Here we have 8 crystals that contain sulfur. For each one the table gives the volume per atom, elastic constant C11 and Debye temperature. These are calculated values, from MACE-MPA-0 runs in MACE 0.3.16.

| crystal | structure | volume per atom (Å³) | C11 (GPa) | elastic Debye temperature (K) |
|---|---|---|---|---|
| NbS | I4_1md | 15.523 | 423 | 486.91 |
| Zr2HfS6 | P-3m1 | 18.425 | 272 | 405.55 |
| CeTiS2 | R-3m | 18.678 | 117 | 341.94 |
| ZnBeCdS3 | P3m1 | 20.092 | 95 | 315.83 |
| BaNa2S2 | P-3m1 | 27.712 | 68 | 300.68 |
| Zn2BeHgS4 | P3m1 | 20.225 | 102 | 297.42 |
| ZnCd2S3 | P3m1 | 24.201 | 83 | 234.01 |
| GaAuS2 | P3m1 | 22.503 | 65 | 160.13 |

The volume per atom and the elastic constant C11 tend to move in opposite directions in this table. A crystal with a larger volume per atom will most often have a lower elastic constant C11. A few may break the pattern. Here is a case that breaks the rule. BaNa2S2 has a volume per atom of 27.712 Å³, GaAuS2 one of 22.503 Å³. So the volume per atom is larger for BaNa2S2. Its elastic constant C11 is 68 GPa, though, and that is higher than 65 GPa for GaAuS2. The volume per atom of Zr2HfS6 is 18.425 Å³. That of CeTiS2 is 18.678 Å³, almost the same. The elastic constant C11 values are 272 GPa and 117 GPa. These differ clearly. Start with the extremes. BaNa2S2 has the largest volume per atom in the table, at 27.712 Å³. NbS has the smallest, at 15.523 Å³.